Calculations with PBEsol, carried out in Quantum ESPRESSO, provide the density of states near the Fermi level, change in volume per atom and distance to the site's neighbours of the 7 point defects in crystals that contain indium listed below.

| crystal | crystal structure | defect | DOS within 0.4 eV of the Fermi level (states/eV per atom) | change in volume (%) | mean distance to neighbours (Å) |
|---|---|---|---|---|---|
| GaInSbP | P3m1 | 25% Si | 0.166 | -0.999 | 2.4640 |
| In2AsN | P-4m2 | Si-doped, cell of 32 atoms | 0.242 | -0.212 | 2.5463 |
| InN | rock salt | 25% V | 0.369 | -5.088 | 2.2826 |
| Li2InPd | F-43m | Ga-doped, cell of 32 atoms | 0.372 | -1.710 | 2.6046 |
| GaInTe2 | R-3m | Pb-doped, cell of 28 atoms | 0.384 | 1.181 | 3.1264 |
| InBi | P4/nmm | 6.25% Sn | 0.394 | -0.842 | 3.1472 |
| InPt3 | Cu3Au type | Cd-doped, cell of 32 atoms | 0.687 | -0.096 | 2.8247 |

The distance to the site's neighbours ranges from 2.2826 Å for InN with 25% V to 3.1472 Å for InBi with 6.25% Sn. A tendency is apparent: where the distance to the site's neighbours is larger, the density of states near the Fermi level is usually higher as well. One exception is GaInSbP with 25% Si, compared with InN with 25% V. Although the distance to the site's neighbours of GaInSbP with 25% Si is larger (2.4640 Å against 2.2826 Å), its density of states near the Fermi level (0.166 states/eV per atom) is lower than that of InN with 25% V (0.369 states/eV per atom).